# Calculated surface energy and density of states near the Fermi level of films that contain carbon

For 9 films that contain carbon, the surface energy and density of states near the Fermi level below were calculated with PBEsol in VASP.

| crystal | crystal structure | film | surface energy (J/m²) | DOS within 0.2 eV of the Fermi level (states/eV per atom) |
|---|---|---|---|---|
| TiVC2(110) | P4/mmm | 8.4 Å | 1.54 | 0.3 |
| TiNbCN(110) | P4/mmm | 6.5 Å | 1.57 | 0.4 |
| Ti2BC(100) | P2_1/m | 13.1 Å | 1.82 | 0.3 |
| Hf2NbC3(001) | I4/mmm | 13.6 Å | 1.91 | 0.2 |
| TaNb2CN2(001) | Immm | 14.0 Å | 2.00 | 0.5 |
| Hf2Mo2CN(100) | Cmmm | 3.5 Å | 2.38 | 0.9 |
| HfMoCN(11-20) | P3m1 | 8.9 Å | 2.93 | 0.6 |
| Zr2Ti2C3N(11-20) | R-3m | 6.3 Å | 3.14 | 0.5 |
| Ti2CN(11-20) | R-3m | 6.0 Å | 3.47 | 0.6 |

Ti2CN(11-20) has the highest surface energy in the table, 3.47 J/m². TiVC2(110) has the lowest surface energy, 1.54 J/m². As a tendency, the surface energy is higher where the density of states near the Fermi level is higher. TiNbCN(110) breaks this tendency: its density of states near the Fermi level is higher than that of Hf2NbC3(001) (0.4 states/eV per atom against 0.2 states/eV per atom), yet its surface energy is lower (1.57 J/m² against 1.91 J/m²). Split the table: 6 crystals contain nitrogen, with a mean surface energy of 2.58 J/m². The others average 1.76 J/m².